# Calculated density of states near the Fermi level and maximum atomic spin moment for films with (0001) faces

The density of states near the Fermi level and maximum atomic spin moment of 9 films with (0001) faces are tabulated below. I obtained them from calculations with WC, carried out in FLEUR. Before these calculations, all structures had been relaxed with PBE.

```
crystal         crystal structure                     film  DOS within 0.2 eV of the Fermi level (states/eV per atom)  max. spin moment of an atom (μB)
Cr2CN(0001)                 P-3m1                    8.1 Å                                                       0.69                              0.00
TiAg2(0001)                     –  14 Å, Ti at the surface                                                       0.89                              0.61
CoCu2(0001)                 P-3m1                   19.0 Å                                                       0.86                              1.63
Co(0001)                      hcp                   18.1 Å                                                       0.90                              1.75
Fe2Ni2W(0001)                   –    8 Å, W at the surface                                                       1.11                              2.40
Al3Fe2(0001)                    –  12 Å, Fe at the surface                                                       1.13                              2.60
Fe2Ni2Ru(0001)                  –   8 Å, Ru at the surface                                                       1.19                              2.72
Fe3Ni2(0001)                    –   8 Å, Fe at the surface                                                       1.35                              3.03
Sm(0001)                     R-3m                    6.1 Å                                                       8.13                              5.93
```

I find the highest density of states near the Fermi level for Sm(0001), 8.13 states/eV per atom, and the lowest density of states near the Fermi level for Cr2CN(0001), 0.69 states/eV per atom. In general, a higher density of states near the Fermi level goes with a larger maximum atomic spin moment in this set, with some exceptions. One exception is TiAg2(0001): its density of states near the Fermi level is higher than that of CoCu2(0001) (0.89 states/eV per atom against 0.86 states/eV per atom), yet its maximum atomic spin moment is smaller (0.61 μB against 1.63 μB).